Calculated values of work function and mean nearest-neighbour distance for films that contain tantalum

Using r2SCAN in the unnamed plane-wave code, we calculate the work function and mean nearest-neighbour distance for each of 20 films that contain tantalum. The table shows the values.

```
crystal,crystal structure,film,work function (eV),mean nearest-neighbour distance (Å)
TiTaNb2C4(110),P4mm,6.6 Å,3.45,2.136
TaVC2(110),P4/mmm,4.4 Å,3.46,2.058
TiTaCN(11-20),R3m,7.7 Å,3.52,2.071
ZrTa2C3(11-20),P-3m1,9.6 Å,3.61,2.172
Ta18Al19Ge2(10-11),–,"13 Å, Ge at the surface",3.91,2.631
TiTaNbC3(11-20),P3m1,4.6 Å,3.97,2.136
TaNbC2(11-20),P-6m2,5.5 Å,4.01,2.077
Ta2NbO6(10-10),P-3m1,6.3 Å,4.12,1.946
TaMoO4(100),Cmmm,10.4 Å,4.17,1.962
Ta2NbC3(10-10),P-3m1,11.0 Å,4.22,2.117
Ti2Ta3WSi6(100),–,"10 Å, W at the surface",4.26,2.538
Ta5Nb10As6N9(10-10),–,"7 Å, As at the surface",4.26,2.299
TiTa2Si2(100),P4/mbm,6.6 Å,4.28,2.516
Ta4Mo2SiC5(100),–,"10 Å, Mo at the surface",4.30,2.132
Ta5CoMo4(110),P4/mmm,4.5 Å,4.58,2.558
TaAl5Rh4(110),P4/mmm,6.2 Å,4.65,2.551
TiTaSi4(010),Amm2,5.3 Å,4.68,2.477
Ta10CoRuW8(110),–,"9 Å, Co at the surface",4.79,2.690
TaW(010),P2/m,11.3 Å,4.84,2.717
Ta8Co(110),I4/mmm,6.8 Å,4.90,2.723
```

Of all entries, Ta8Co(110) shows the largest work function (4.90 eV) and TiTaNb2C4(110) the smallest work function (3.45 eV). As a tendency, the table pairs a larger mean nearest-neighbour distance with a larger work function. The tendency does not hold for Ta18Al19Ge2(10-11) and Ta4Mo2SiC5(100). Although Ta18Al19Ge2(10-11) has the larger mean nearest-neighbour distance of the two, 2.631 Å against 2.132 Å, its work function of 3.91 eV is smaller than the 4.30 eV of Ta4Mo2SiC5(100). TiTaNb2C4(110) and Ta2NbC3(10-10) have nearly the same mean nearest-neighbour distance (2.136 Å and 2.117 Å), but clearly different values of work function: 3.45 eV and 4.22 eV.